### Crystals that contain copper: calculated density, entropy at 298 K and longitudinal speed of sound

Calculated with PET-OMAD-S in UPET 0.3.1, the density, entropy at 298 K and longitudinal speed of sound of 7 crystals that contain copper are collected in the table below.

| crystal | density (g/cm³) | entropy at 298 K (J/(K·mol of atoms)) | longitudinal speed of sound (km/s) |
|---|---|---|---|
| AlCu (Pmmn) | 5.690 | 29.05 | 5.66 |
| AlCuIr2 (P4/mmm) | 15.201 | 31.52 | 4.90 |
| Al2CuPt (P-6m2) | 9.165 | 33.28 | 4.53 |
| LuCuS2 (P3m1) | 6.701 | 34.44 | 3.95 |
| TiInCu2 (Heusler) | 8.221 | 35.80 | 4.72 |
| AlInCu2Te4 (I-4) | 5.708 | 40.97 | 3.72 |
| YCu2Pb (Heusler) | 9.531 | 44.20 | 3.51 |

Density ranges from 5.690 g/cm³ for AlCu up to 15.201 g/cm³ for AlCuIr2. In this set, knowing the density of a crystal says little about its entropy at 298 K.